# Table of substitution energy, change in volume per atom and distance to the site's neighbours for point defects in crystals that contain arsenic

The table lists the substitution energy, change in volume per atom and distance to the site's neighbours of 9 point defects in crystals that contain arsenic, all calculated with PBEsol in GPAW.

```
crystal       crystal structure                                                                defect  substitution energy (eV)  change in volume (%)  mean distance to neighbours (Å)
GaAlAs2                     R3m                                            Sb-doped, cell of 28 atoms                       0.6                 1.615                           2.6047
AlB2AsP2                   Imm2                                            Sn-doped, cell of 30 atoms                       2.0                 1.286                           2.4846
In3As2P                    P3m1                                             S-doped, cell of 24 atoms                      -0.1                 1.233                           2.6530
Al2AsP                      R3m  Mg-doped, +0.5% biaxial strain in the (0001) plane, cell of 28 atoms                       1.1                 1.074                           2.5397
Al5GaAs6                   P3m1                                            Cd-doped, cell of 48 atoms                       1.1                 0.631                           2.5775
AlAs                zinc blende                                            Li-doped, cell of 32 atoms                       2.0                 0.198                           2.4986
Al3As2P                   I-4m2                                            Zn-doped, cell of 30 atoms                       1.4                -0.265                           2.4051
Al3Ga3Sb4As2                 Cm                                            Si-doped, cell of 24 atoms                       0.8                -2.154                           2.4326
In3AsP2                   P-3m1                                             C-doped, cell of 24 atoms                       3.5                -2.618                           2.4585
```

- Of all entries, S-doped In3As2P shows the largest distance to the site's neighbours and Zn-doped Al3As2P the smallest distance to the site's neighbours.
- In general, the distance to the site's neighbours is larger where the change in volume per atom is larger, though not in every case.
- Sn-doped AlB2AsP2 and Cd-doped Al5GaAs6 go against the tendency. With 1.286 % against 0.631 %, the change in volume per atom of Sn-doped AlB2AsP2 is larger, while its distance to the site's neighbours, 2.4846 Å, is smaller than that of Cd-doped Al5GaAs6, 2.5775 Å.

The defects are neutral, and their energies refer to atoms exchanged with the pure elements.